In VASP, with PBE+U, the formation energy and volume per atom were calculated for 10 crystals of space group C2/c, and the table reports the results. Mean atomic masses in the table follow directly from the formulas and are not results of the calculations.

```
crystal,formation energy (eV/atom),volume per atom (Å³),mean atomic mass (u)
Pr3Gd2Ni2,-0.181,27.7,122.09
MnNiAg2O4,-1.006,11.7,49.17
TaCoPbO5,-2.251,14.3,65.88
Ba3CoRhO6,-2.297,15.5,60.89
Li2V3BiO8,-2.302,12.7,35.98
Ta2Mn2FeO8,-2.686,12.1,50.43
Sr3VCrO6,-2.873,13.6,41.98
SrMnAgF6,-2.911,16.5,40.49
VZnF5,-2.929,13.3,30.19
Mg2Ta2CoO8,-2.981,11.4,45.96
```

Where the formation energy is higher, the mean atomic mass is usually higher too. The tendency does not hold for Li2V3BiO8 and Mg2Ta2CoO8. Of the two, Li2V3BiO8 has the higher formation energy (-2.302 eV/atom against -2.981 eV/atom), while its mean atomic mass is lower: 35.98 u against 45.96 u. The formation energy ranges from -2.981 eV/atom for Mg2Ta2CoO8 to -0.181 eV/atom for Pr3Gd2Ni2.